### Survey of maximum gap near the Fermi level and outward shift of the neighbours across point defects in crystals that contain lead

For 9 point defects in crystals that contain lead, the maximum gap near the Fermi level and outward shift of the neighbours were calculated with r2SCAN using the unnamed code, and the results are collected in the table below.

```
crystal      crystal structure                                                      defect  max. gap near the Fermi level (eV)  mean outward shift of neighbours (Å)
Sn4Pb2Se3S3                 Pm                   S vacancy (site 1 of 3), cell of 23 atoms                               0.531                                -0.156
Ti2SnPb3O9                  Cm                   O vacancy (site 2 of 6), cell of 44 atoms                               2.362                                -0.152
SnPb5Te4S2                  Pm            S-on-Te antisite (site 1 of 4), cell of 24 atoms                               0.687                                -0.134
Pb7TeSe5S                  R3m                  Se vacancy (site 2 of 5), cell of 41 atoms                               0.670                                -0.128
CaMo2PbO8                  I-4                   O vacancy (site 2 of 2), cell of 23 atoms                               1.806                                 0.023
Pb3TeSeS                  P3m1  Se-on-Pb antisite (next to 3 S and 3 Se), cell of 24 atoms                               0.767                                 0.056
Sn3Pb3Se5S                P3m1                  Pb vacancy (site 2 of 3), cell of 35 atoms                               0.278                                 0.092
Na2PbO2             P2_12_12_1         O vacancy (next to 5 Na and 1 Pb), cell of 39 atoms                               1.356                                 0.116
Mg3Pb4Se4S3                R3m           Pb-on-Mg antisite (site 3 of 3), cell of 42 atoms                               0.699                                 0.208
```

Within this set, knowing the maximum gap near the Fermi level of a crystal says little about its outward shift of the neighbours. Among the crystals that contain sulfur, 6 in all, the mean maximum gap near the Fermi level comes to 0.605 eV, whereas the other entries give a mean of 1.841 eV.